Here you find calculated elastic constant C12, elastic constant C13, Debye temperature and Young's modulus for 12 crystals of two elements. The method is MACE-MPA-0, and the program is MACE 0.3.16.

```json
[
  {"crystal": "W6Mo", "structure": "R-3", "C12 (GPa)": 256.19, "C13 (GPa)": 268.75, "elastic Debye temperature (K)": 380.48, "Young's modulus (GPa)": 388.2},
  {"crystal": "NbO2", "structure": "rutile", "C12 (GPa)": 209.44, "C13 (GPa)": 190.90, "elastic Debye temperature (K)": 521.30, "Young's modulus (GPa)": 197.2},
  {"crystal": "Co7Ni2", "structure": "P-31m", "C12 (GPa)": 137.98, "C13 (GPa)": 111.06, "elastic Debye temperature (K)": 521.09, "Young's modulus (GPa)": 277.9},
  {"crystal": "Co3Pd", "structure": "R-3m", "C12 (GPa)": 135.47, "C13 (GPa)": 97.64, "elastic Debye temperature (K)": 453.63, "Young's modulus (GPa)": 244.9},
  {"crystal": "Al2Pd", "structure": "P-62m", "C12 (GPa)": 121.70, "C13 (GPa)": 94.61, "elastic Debye temperature (K)": 364.94, "Young's modulus (GPa)": 114.2},
  {"crystal": "CoAg3", "structure": "R-3m", "C12 (GPa)": 88.84, "C13 (GPa)": 56.58, "elastic Debye temperature (K)": 238.79, "Young's modulus (GPa)": 86.1},
  {"crystal": "Al3Co2", "structure": "P-3m1", "C12 (GPa)": 87.75, "C13 (GPa)": 77.52, "elastic Debye temperature (K)": 555.27, "Young's modulus (GPa)": 195.8},
  {"crystal": "NiTe", "structure": "NiAs type", "C12 (GPa)": 79.51, "C13 (GPa)": 62.78, "elastic Debye temperature (K)": 260.08, "Young's modulus (GPa)": 94.1},
  {"crystal": "InAg5", "structure": "P-62m", "C12 (GPa)": 62.55, "C13 (GPa)": 47.60, "elastic Debye temperature (K)": 191.68, "Young's modulus (GPa)": 60.6},
  {"crystal": "InAs", "structure": "wurtzite", "C12 (GPa)": 43.92, "C13 (GPa)": 29.14, "elastic Debye temperature (K)": 220.38, "Young's modulus (GPa)": 58.5},
  {"crystal": "TaTe4", "structure": "P4/mcc", "C12 (GPa)": 29.80, "C13 (GPa)": 14.24, "elastic Debye temperature (K)": 189.29, "Young's modulus (GPa)": 60.3},
  {"crystal": "Sb7As", "structure": "R3m", "C12 (GPa)": 24.95, "C13 (GPa)": 26.92, "elastic Debye temperature (K)": 159.92, "Young's modulus (GPa)": 37.3}
]
```

Crystals with a higher Young's modulus tend to have a higher elastic constant C13 as well. Compare Co7Ni2 (Young's modulus 277.9 GPa, elastic constant C13 111.06 GPa) with NbO2 (Young's modulus 197.2 GPa, elastic constant C13 190.90 GPa). Co7Ni2 has the higher Young's modulus, yet the lower elastic constant C13. NbO2 and Al3Co2 have almost the same Young's modulus, 197.2 GPa and 195.8 GPa. Their elastic constant C13 differs clearly: 190.90 GPa for NbO2, 77.52 GPa for Al3Co2. W6Mo has the highest Young's modulus in the table, with 388.2 GPa. Sb7As has the lowest Young's modulus, with 37.3 GPa.